### Results for crystals of space group P-6m2: Fermi velocity, density and volume per atom

This table contains Fermi velocity, density and volume per atom of 10 crystals of space group P-6m2, computed at the LDA level with VASP 6.6.1.

| crystal | mean Fermi velocity (×10⁵ m/s) | density (g/cm³) | volume per atom (Å³) |
|---|---|---|---|
| SnPbBi2 | 7.2 | 8.20 | 37.7 |
| SnPbP2 | 7.0 | 6.16 | 26.1 |
| Au2PdSn | 7.0 | 13.00 | 19.8 |
| TaPbSe2 | 5.1 | 9.77 | 23.2 |
| ZrNbN2 | 4.4 | 8.09 | 10.9 |
| TiVGe2 | 4.0 | 7.00 | 14.5 |
| NbRuCN | 3.9 | 7.73 | 11.8 |
| VMoN2 | 3.9 | 8.11 | 9.0 |
| TaMoC2 | 3.7 | 11.80 | 10.6 |
| Ti2SiPb | 2.8 | 7.33 | 18.7 |

SnPbBi2 shows the largest volume per atom of the table and VMoN2 the smallest. Where the Fermi velocity is higher, the volume per atom is usually larger too. One exception is given by ZrNbN2 and Ti2SiPb, with values of Fermi velocity of 4.4 ×10⁵ m/s and 2.8 ×10⁵ m/s and values of volume per atom of 10.9 Å³ and 18.7 Å³. Here the crystal with the higher Fermi velocity, ZrNbN2, has the smaller volume per atom. The 3 crystals that contain tin have a mean volume per atom of 27.9 Å³, against 14.1 Å³ for the remaining crystals.